We report the band gaps of 9 crystals that contain sulfur, calculated at the PBE0@PBE level with GPAW. We used structures previously relaxed at the PBE+D3(BJ) level. Mean atomic masses are taken from the chemical formulas rather than from the calculations.

```
crystal        structure  band gap (eV)  mean atomic mass (u)
MgZnS10             C2/m           2.55                    34
Bi2Sb2Te2Se3S         Pm           1.09                   119
ZrHf2S6             C2/m           2.35                    71
Bi2Sb2Te4SeS          Cm           1.04                   128
Al4SeS3             P3m1           2.71                    35
NaHS              P2_1/m           5.18                    19
W4SeS7                Pm           1.98                    87
Zr3Se2S4            C2/m           1.96                    62
SbAsTe2S             R3m           0.85                    97
```

Crystals with a higher mean atomic mass tend to have a smaller band gap. Bi2Sb2Te2Se3S and SbAsTe2S go against this trend: Bi2Sb2Te2Se3S has the higher mean atomic mass of the two (119 u against 97 u), yet its band gap is larger (1.09 eV against 0.85 eV). The band gap ranges from 0.85 eV for SbAsTe2S to 5.18 eV for NaHS. The 3 crystals that contain tellurium have a mean band gap of 0.99 eV, compared with 2.79 eV for the rest.